### Calculated elastic constant C44, Young's modulus and elastic constant C12 of crystals that contain bismuth

The table below lists elastic constant C44, Young's modulus and elastic constant C12 for 11 crystals that contain bismuth. All values were calculated with PBEsol in VASP 6.6.1.

```
crystal                C44 (GPa)  Young's modulus (GPa)  C12 (GPa)
Rb2NbBiO6 (Fm-3m)             85                  244.4       55.5
GaBiSeO6 (P312)               75                  176.9      132.3
HfRhBi (half-Heusler)         55                  148.3      103.1
MgTiNi2Bi2 (R3m)              54                  133.5       64.8
Al3BiSbAs (P3m1)              25                   71.3       35.9
BiAs (R3m)                    25                   68.6       32.1
InBiTe2 (R-3m)                41                   57.0       18.4
Sr2Bi (I4/mmm)                17                   47.7       12.7
AgBiPI (R3m)                   9                   34.5       42.1
Na6BiSb (P-6m2)                8                   29.7       15.0
Rb3Bi (Fm-3m)                 11                   14.1       10.1
```

Rb2NbBiO6 shows the highest Young's modulus in the table, at 244.4 GPa, while Rb3Bi shows the lowest, at 14.1 GPa. The Young's modulus and the elastic constant C44 broadly rise together: where the Young's modulus is higher, the elastic constant C44 is mostly higher. Al3BiSbAs and InBiTe2 go against this trend: Al3BiSbAs has the higher Young's modulus of the two (71.3 GPa against 57.0 GPa), yet its elastic constant C44 is lower (25 GPa against 41 GPa).